# Comparison of electron affinity and band gap across films that contain germanium

The following values of electron affinity and band gap were computed for 6 films that contain germanium. All calculations were performed with PBE in VASP.

```
crystal          crystal structure                    film  electron affinity (eV)  band gap (eV)
Ge6As2N4O3(110)                  –  9 Å, As at the surface                    4.94          0.390
SiGe(100)                     Pnma        16.3 Å, H-capped                    3.90          0.425
Ge3Sn(11-20)                   R3m         8.5 Å, H-capped                    3.87          0.649
SiGe5(010)                    Imm2        12.1 Å, H-capped                    3.77          0.661
Si2GeC(11-20)                  R3m                   3.6 Å                    4.13          0.872
Ge5Sn(11-20)                  P3m1         6.3 Å, H-capped                    3.72          0.944
```

Crystals with a larger band gap are generally found to have a smaller electron affinity, although the trend is not followed in every case. Exceptions do occur. For Si2GeC(11-20), a band gap of 0.872 eV is found together with an electron affinity of 4.13 eV, and for Ge3Sn(11-20), a band gap of 0.649 eV together with an electron affinity of 3.87 eV. Thus Si2GeC(11-20) has the larger band gap, but its electron affinity is larger.